This table gives the mean nearest-neighbour distance, surface energy and work function of 8 films with (001) faces that contain phosphorus. The figures were calculated, using PBE within Quantum ESPRESSO 7.5.

```
crystal      crystal structure    film  mean nearest-neighbour distance (Å)  surface energy (J/m²)  work function (eV)
ScP(001)             rock salt  10.6 Å                               2.6170                    0.7                4.38
InP(001)             rock salt  11.1 Å                               2.7211                    0.3                4.62
MoP4(001)                 C2/c   5.5 Å                               2.2274                    1.0                4.99
RuP4(001)                  P-1   4.7 Å                               2.2378                    1.3                4.83
HfP(001)             rock salt   7.9 Å                               2.5324                    0.7                3.65
MnP(001)                  Pnma   8.8 Å                               2.2739                    2.0                4.94
ReP3(001)                 Pnma   5.2 Å                               2.2835                    1.7                5.08
Sc5PN4(001)               I4/m   9.5 Å                               2.2115                    0.6                4.05
```

The largest work function in the table belongs to ReP3(001), at 5.08 eV, and the smallest to HfP(001), at 3.65 eV. The work function and the surface energy tend to rise together: a larger work function mostly goes with a higher surface energy. The trend does not hold for InP(001) and HfP(001). Although the work function of InP(001) is larger (4.62 eV against 3.65 eV), its surface energy of 0.3 J/m² is lower than the 0.7 J/m² of HfP(001). Although MoP4(001) and MnP(001) are almost matched in work function (4.99 eV versus 4.94 eV), they are well apart in surface energy (1.0 J/m² versus 2.0 J/m²).